Calculated shear modulus, bulk modulus and formation energy for crystals of space group Pm that contain phosphorus

This table gathers calculated shear modulus, bulk modulus and formation energy for 8 crystals of space group Pm that contain phosphorus. The calculations were done in MACE 0.3.16 with MACE-MPA-0.

| crystal | shear modulus (GPa) | bulk modulus (GPa) | formation energy (eV/atom) |
|---|---|---|---|
| Fe3Co3AsP2 | 83.6 | 187.12 | -0.3986 |
| Fe3Rh3AsP2 | 61.3 | 187.46 | -0.4516 |
| Al2GaInP2N2 | 39.1 | 102.41 | -0.4589 |
| Al4As3P | 34.7 | 86.29 | -0.5160 |
| Si3P2N2 | 24.1 | 62.06 | -0.3267 |
| Ga3InSb3P | 24.0 | 48.81 | -0.1559 |
| GaIn3Sb3P | 19.5 | 45.74 | -0.1271 |
| In3BiAsP | 13.9 | 45.08 | -0.0993 |

The formation energy spans from -0.5160 eV/atom for Al4As3P to -0.0993 eV/atom for In3BiAsP. As a rule of thumb for this table, the formation energy is lower in crystals whose bulk modulus is higher.

The tendency does not hold everywhere. Compare Fe3Co3AsP2 and Al4As3P: the bulk modulus is 187.12 GPa for Fe3Co3AsP2 and 86.29 GPa for Al4As3P, while the formation energy is -0.3986 eV/atom for Fe3Co3AsP2 and -0.5160 eV/atom for Al4As3P, so the formation energy of Fe3Co3AsP2 is higher. The 4 crystals that contain indium have a mean formation energy of -0.2103 eV/atom, the others one of -0.4232 eV/atom.